Crystals of space group I4/m: minimum direct gaps

The minimum direct gaps given here for 9 crystals of space group I4/m are computed values. They come from LDA calculations carried out with CP2K. The column for mean atomic mass needs no calculation. The formula of each crystal determines it.

```
crystal    mean atomic mass (u)  minimum direct gap (eV)
Sc2ZnSiO6                 27.94                     2.21
PbTiO3                    60.61                     1.99
TiSnPb2O6                 67.70                     2.20
Ga2Te5                   111.06                     0.74
YAl4N5                    26.69                     2.53
B2Te5                     94.23                     0.96
YIn4N5                    61.82                     0.96
In2Te5                   123.95                     0.83
Mg5TeS4                   37.74                     1.89
```

There is an inverse tendency between mean atomic mass and minimum direct gap. Crystals with a higher mean atomic mass mostly show a smaller minimum direct gap. TiSnPb2O6 and Mg5TeS4 run against this trend. TiSnPb2O6 has the higher mean atomic mass (67.70 u against 37.74 u). Yet its minimum direct gap is larger, at 2.20 eV against 1.89 eV. Of all crystals listed, YAl4N5 has the largest minimum direct gap (2.53 eV). Ga2Te5 has the smallest minimum direct gap (0.74 eV).